The table lists the elastic constant C13 and volume per atom of 11 crystals of space group P-6m2, all calculated with MACE-MPA-0 in MACE 0.3.16.

```
crystal     C13 (GPa)  volume per atom (Å³)
Nb2AsP            132                16.371
TaNb5N6           236                10.860
ScGaIn2O6          96                12.630
Sc2GaInSe6         40                26.173
VW4C5             279                10.075
Ti4SiGe            73                15.531
ZnGa2GeO6          52                11.360
Ta2P3             107                16.502
RhRu3             188                13.914
AgSn3              47                25.271
Cs3ICl2             8                48.310
```

The elastic constant C13 ranges from 8 GPa for Cs3ICl2 up to 279 GPa for VW4C5. Crystals with a larger volume per atom tend to have a lower elastic constant C13. Nb2AsP and ZnGa2GeO6 provide a counterexample. The volume per atom of Nb2AsP is larger (16.371 Å³ against 11.360 Å³), but the elastic constant C13 of Nb2AsP is higher (132 GPa against 52 GPa).